Mean nearest-neighbour distance, band gap and surface energy of films with (110) faces that contain phosphorus: calculated values

For 10 films with (110) faces that contain phosphorus, the mean nearest-neighbour distance, band gap and surface energy were calculated with PBEsol using GPAW, and the values are given below.

```
crystal      crystal structure    film  mean nearest-neighbour distance (Å)  band gap (eV)  surface energy (J/m²)
ScP(110)             rock salt   9.3 Å                                2.584            0.0                   1.75
InP(110)           zinc blende  10.4 Å                                2.525            1.0                   0.71
NbP(110)                I4_1md   4.7 Å                                2.484            0.0                   2.31
TaP(110)                I4_1md   8.2 Å                                2.463            0.0                   2.62
ZnSnP2(110)              I-42d   8.0 Å                                2.376            0.6                   0.80
CdGeP2(110)              I-42d  10.1 Å                                2.361            0.9                   0.73
GaP(110)           zinc blende  15.6 Å                                2.361            1.0                   0.87
AlP(110)           zinc blende   5.8 Å                                2.345            0.3                   1.06
MgGeP2(110)              I-42d   4.1 Å                                2.293            1.3                   0.68
ZnGeP2(110)              I-42d   3.8 Å                                2.260            1.3                   0.72
```

Crystals with a higher surface energy tend to have a smaller band gap. One exception is given by GaP(110), whose surface energy (0.87 J/m²) is higher than that of CdGeP2(110) (0.73 J/m²) while its band gap (1.0 eV) is larger than that of CdGeP2(110) (0.9 eV). Averaged over the 3 crystals that contain germanium, the band gap is 1.2 eV, while the remaining crystals average 0.4 eV.